Using UPET with PET-OMat-S, we calculated the elastic constant C44, Young's modulus and lattice parameter c of 6 crystals of space group R-3 that contain tin. Here are the numbers.

```
crystal   C44 (GPa)  Young's modulus (GPa)    c (Å)
MgSnSe3          16                   52.3  18.4992
Cu5AgSn6         30                   64.1  15.6035
FeCu5Sn6         42                   76.6  15.3259
NiCu5Sn6         42                   82.7  15.2705
MgSnO3           65                  186.6  14.2812
ZnSnO3           19                   97.3  14.2786
```

As a rule of thumb for this table, the higher the Young's modulus, the smaller the lattice parameter c, although the trend is not strict. The trend does not hold for MgSnO3 and ZnSnO3. The Young's modulus is 186.6 GPa for MgSnO3 and 97.3 GPa for ZnSnO3, while the lattice parameter c is 14.2812 Å for MgSnO3, which is larger than the 14.2786 Å of ZnSnO3. The Young's modulus is highest for MgSnO3 (186.6 GPa) and lowest for MgSnSe3 (52.3 GPa).